### Band gaps of crystals of space group R3, computed values

Listed here are 18 crystals of space group R3 together with their band gaps, which were computed with PBE0@PBE using GPAW 26.7.0. The geometries were taken from an earlier relaxation with r2SCAN. The column of mean atomic masses is taken from the formulas and does not come from the calculations.

| crystal | mean atomic mass (u) | band gap (eV) |
|---|---|---|
| Ag6SbPS6 | 70.9 | 2.49 |
| K6NbSbSe8 | 67.6 | 3.11 |
| CsHgAs3O6 | 59.5 | 3.47 |
| AlIn3S6 | 56.4 | 2.50 |
| CsCdAs3O6 | 51.5 | 4.57 |
| AlGa2InS6 | 47.4 | 2.54 |
| Na2BiSbO6 | 47.3 | 3.91 |
| AlGa3S6 | 42.9 | 2.68 |
| MgCdGeSnO6 | 42.4 | 3.96 |
| NaNb2AgO6 | 41.3 | 4.85 |
| AlGa2InO6 | 37.7 | 5.07 |
| ZnCdSiGeO6 | 37.4 | 4.95 |
| Zn2SiSnO6 | 37.4 | 5.03 |
| KNaNb2O6 | 34.4 | 4.92 |
| Mg2GeSnO6 | 33.6 | 5.75 |
| Al2GaInO6 | 33.5 | 5.71 |
| NaLiNb2O6 | 31.2 | 5.92 |
| Mg2SiGeO6 | 24.5 | 7.47 |

- Among the entries, Mg2SiGeO6 has the largest band gap at 7.47 eV, while Ag6SbPS6 has the smallest, at 2.49 eV.
- The mean atomic mass and the band gap tend to move in opposite directions: where the mean atomic mass is higher, the band gap is mostly smaller.
- The tendency does not hold for every pair. CsHgAs3O6 has the higher mean atomic mass (59.5 u against 47.4 u for AlGa2InS6), yet its band gap of 3.47 eV is larger than that of AlGa2InS6, at 2.54 eV.
- The comparison of CsCdAs3O6 with AlGa3S6 yields an exception too, because the mean atomic mass of CsCdAs3O6 is higher (51.5 u against 42.9 u) and yet its band gap is larger, 4.57 eV as opposed to 2.68 eV for AlGa3S6.
- Among the 13 crystals that contain oxygen, the band gap averages 5.04 eV, whereas the others give a mean of 2.66 eV.

Some of the crystals considered here exist only on paper, and calculations of this kind cannot tell whether all of them can be made.